For 10 sheets that contain sulfur, the table gives the minimum direct gap and mean nearest-neighbour distance obtained from PBE+D3(BJ) calculations in GPAW.

| crystal | form | minimum direct gap (eV) | mean nearest-neighbour distance (Å) |
|---|---|---|---|
| ZrTiS6 | 2 layers | 0.4 | 2.3004 |
| Bi4Te2Se3S | 2 layers | 0.5 | 2.9227 |
| TiS2 | 2 layers | 0.9 | 2.4132 |
| ZrSnS4 | single layer | 0.9 | 2.5581 |
| MoSeS | parallel, S over Se | 1.0 | 2.4458 |
| CeZrS2O2 | single layer | 1.0 | 2.3632 |
| WSeS | parallel, S over a hollow | 1.1 | 2.4538 |
| ZrHfS4 | single layer | 1.1 | 2.5479 |
| Ga2SeS | turned 180°, S over Ga | 1.7 | 2.4193 |
| Ga4SeS3 | single layer | 2.4 | 2.3772 |

Of all entries, Bi4Te2Se3S shows the largest mean nearest-neighbour distance and ZrTiS6 the smallest, with 2.9227 Å and 2.3004 Å respectively. Between the minimum direct gap and the mean nearest-neighbour distance, no clear relation can be seen in these results.